Calculations with r2SCAN in GPAW gave the density of states near the Fermi level, formation energy and density of 10 crystals of three elements, which are collected in the table. Unlike the other columns, the mean atomic mass was not calculated but derived from the formula.

| crystal | structure | DOS within 0.2 eV of the Fermi level (states/eV per atom) | formation energy (eV/atom) | mean atomic mass (u) | density (g/cm³) |
|---|---|---|---|---|---|
| MnFeBi | P-62m | 0.6 | 0.473 | 106.59 | 9.5 |
| Ag2PdH4 | I4/mmm | 0.0 | 0.163 | 46.60 | 7.2 |
| InCuAg2 | P3m1 | 0.3 | 0.125 | 98.53 | 9.3 |
| HfMoC2 | P-4m2 | 0.5 | −0.082 | 74.62 | 8.8 |
| Cu2GeSe3 | Imm2 | 0.1 | −0.298 | 72.77 | 5.6 |
| TiNbGe4 | F222 | 0.3 | −0.369 | 71.88 | 7.5 |
| CoNiSi4 | P4/mmm | 0.2 | −0.417 | 38.33 | 5.0 |
| MgAuSn | half-Heusler | 0.3 | −0.482 | 113.33 | 8.4 |
| NbSiAs | P4/nmm | 0.2 | −0.653 | 65.30 | 6.7 |
| Sr2CuO3 | Immm | 0.1 | −2.283 | 47.80 | 5.5 |

Among these crystals the density is highest for MnFeBi (9.5 g/cm³) and lowest for CoNiSi4 (5.0 g/cm³). As a tendency, the crystals whose mean atomic mass is higher also show a higher density. Compared with Ag2PdH4, Cu2GeSe3 has a higher mean atomic mass, 72.77 u against 46.60 u. Its density, however, is lower: 5.6 g/cm³ against 7.2 g/cm³. Comparing Cu2GeSe3 with Ag2PdH4: the mean atomic mass is higher for Cu2GeSe3, but so is the volume per atom, 21.672 Å³ against 10.692 Å³. With density given by mass over volume per atom, the greater volume makes Cu2GeSe3 the less dense of the two. Cu2GeSe3 and TiNbGe4 have nearly the same mean atomic mass (72.77 u and 71.88 u) but clearly different values of density (5.6 g/cm³ and 7.5 g/cm³).